Calculated substitution energy, distance to the site's neighbours and change in volume per atom for mercury-doped crystals

Each row of the table is one of 15 mercury-doped crystals, and the columns give the substitution energy, distance to the site's neighbours and change in volume per atom. These numbers were not measured but calculated, with PET-OMat-S in UPET 0.3.1.

```
crystal	crystal structure	defect	substitution energy (eV)	mean distance to neighbours (Å)	change in volume (%)
AlIn2As3	Imm2	Hg-doped, cell of 30 atoms	1.550	2.662	1.51
GaIn2Sb3	P3m1	Hg-doped, cell of 24 atoms	0.629	2.814	-0.61
AlGa2InP4	P-42m	Hg-doped, cell of 32 atoms	1.549	2.558	1.36
Al3Ga5N8	P3m1	Hg-doped, cell of 48 atoms	4.735	2.236	1.87
InPt5As	P4/mmm	Hg-doped, cell of 28 atoms	1.658	2.899	0.17
TaNbAl6	C2/m	Hg-doped, cell of 24 atoms	1.234	2.880	1.46
Al3GaSb4	R3m	Hg-doped, cell of 32 atoms	0.803	2.784	1.02
Ga4FeCo3	P4/mmm	Hg-doped, cell of 32 atoms	1.967	2.702	3.90
In4Sb3As	P-43m	Hg-doped, cell of 32 atoms	0.730	2.800	-0.28
BPS4	I-4	Hg-doped, cell of 30 atoms	1.855	2.516	7.73
NbAlO4	Pbcn	Hg-doped, cell of 48 atoms	9.232	2.245	3.31
ZnAg2I4	Pmn2_1	Hg-doped, cell of 28 atoms	0.904	2.864	1.46
AlGaIn2O6	R3	Hg-doped, cell of 40 atoms	8.008	2.344	5.69
InNi6As	P4/mmm	Hg-doped, cell of 32 atoms	1.110	2.658	0.25
Al5In3P8	Cm	Hg-doped, cell of 32 atoms	2.130	2.546	1.43
```

The crystal with the largest distance to the site's neighbours is Hg-doped InPt5As (2.899 Å), and the one with the smallest distance to the site's neighbours is Hg-doped Al3Ga5N8 (2.236 Å). As a rule, crystals with a higher substitution energy have a smaller distance to the site's neighbours, though the rule does not hold in every case. We can see an exception when we compare Hg-doped InPt5As with Hg-doped Al3GaSb4. Hg-doped InPt5As has the higher substitution energy (1.658 eV against 0.803 eV), and yet its distance to the site's neighbours of 2.899 Å is larger than the 2.784 Å of Hg-doped Al3GaSb4. All defects in this section are neutral. Their energies refer to atoms being exchanged with the pure elements.